# Work function and density of states near the Fermi level across films that contain nitrogen

The table below lists the calculated work function and density of states near the Fermi level of 16 films that contain nitrogen. All values were obtained with PBE in SIESTA. The geometries were not optimised in these calculations but taken from an earlier relaxation with PBEsol.

```
crystal         crystal structure    film  work function (eV)  DOS within 0.2 eV of the Fermi level (states/eV per atom)
ZrHfCN(110)                P4/mmm   9.2 Å                2.74                                                        0.2
TiNbN2(11-20)               P-6m2   8.7 Å                3.48                                                        0.6
NbN(11-20)                WC type   7.3 Å                3.63                                                        0.6
HfTi2V2N5(001)               Immm   7.5 Å                2.85                                                        0.6
HfN(001)                rock salt  11.2 Å                1.96                                                        0.3
ZrTi3N4(010)                 C2/m   6.1 Å                2.78                                                        0.5
HfTi2CN2(010)                Imm2   6.5 Å                2.82                                                        0.3
NbVN2(11-20)                 P3m1   7.7 Å                3.67                                                        0.6
ZrN(10-10)              NiAs type   8.2 Å                2.64                                                        0.4
Zr2HfN3(110)               I4/mmm   9.1 Å                1.85                                                        0.4
TaNb3N4(100)                 Imm2   7.4 Å                3.58                                                        0.5
ZrTi2N3(110)               I4/mmm   8.7 Å                2.20                                                        0.5
TaNbN2(100)                  Imm2   4.4 Å                3.56                                                        0.9
Hf2CN(110)                 P4/mmm   6.8 Å                2.66                                                        0.2
ZrNbCN(11-20)                P3m1   7.8 Å                2.98                                                        0.6
Ti3CN2(010)                  C2/c   4.5 Å                3.48                                                        0.4
```

The largest work function in the table belongs to NbVN2(11-20) (3.67 eV), the smallest to Zr2HfN3(110) (1.85 eV). There is a general tendency for the density of states near the Fermi level to be higher where the work function is larger. The tendency does not hold everywhere. For HfTi2CN2(010), the work function is 2.82 eV, above the 2.20 eV of ZrTi2N3(110), but the density of states near the Fermi level of HfTi2CN2(010), 0.3 states/eV per atom, is lower than that of ZrTi2N3(110), 0.5 states/eV per atom. Those 6 crystals that contain niobium average 3.48 eV in work function, while the remaining ones average 2.60 eV.